Calculated density of states near the Fermi level and mean nearest-neighbour distance of films that contain germanium

Here 15 films that contain germanium are compared by their density of states near the Fermi level and mean nearest-neighbour distance, each value calculated with PBE as implemented in CP2K.

| crystal | crystal structure | film | DOS within 0.2 eV of the Fermi level (states/eV per atom) | mean nearest-neighbour distance (Å) |
|---|---|---|---|---|
| Ni3Pd5Ir2Ge10(100) | – | 9 Å, Ir at the surface | 0.534 | 2.4604 |
| TiGe2(010) | Fddd | 8.7 Å | 0.560 | 2.6189 |
| V2WGe6(001) | C222 | 13.3 Å | 0.785 | 2.5475 |
| SrNi2Ge2(100) | I4/mmm | 8.4 Å | 0.587 | 2.4996 |
| Ni2SiGe(010) | P2_1/m | 3.4 Å | 0.637 | 2.2576 |
| TiSiGe(010) | – | 9 Å, Ge at the surface | 0.820 | 2.6075 |
| SrAlGe(11-20) | P-6m2 | 6.5 Å | 0.350 | 2.7748 |
| Ta5Ge6As4(0001) | – | 11 Å, As at the surface | 0.333 | 2.6565 |
| Hf3ZnGe2(101) | – | 8 Å, Zn at the surface | 0.552 | 2.7115 |
| WSiGe(110) | – | 12 Å, Ge at the surface | 0.612 | 2.5640 |
| HfGe2(001) | Cmcm | 5.6 Å | 0.467 | 2.6867 |
| Ni3Si2Ge(001) | – | 8 Å, Ge at the surface | 0.396 | 2.2992 |
| PtGe2(100) | Pnnm | 14.6 Å | 0.441 | 2.5076 |
| NiPdGe(001) | P4/nmm | 18.6 Å | 0.189 | 2.4522 |
| NbGe2(001) | I4/mmm | 12.7 Å | 0.355 | 2.7010 |

If the crystals are sorted by mean nearest-neighbour distance, the density of states near the Fermi level column does not follow in any clear way. The mean nearest-neighbour distance ranges from 2.2576 Å for Ni2SiGe(010) up to 2.7748 Å for SrAlGe(11-20). Similar mean nearest-neighbour distance does not guarantee similar density of states near the Fermi level, as Ni3Pd5Ir2Ge10(100) (2.4604 Å, 0.534 states/eV per atom) and NiPdGe(001) (2.4522 Å, 0.189 states/eV per atom) show.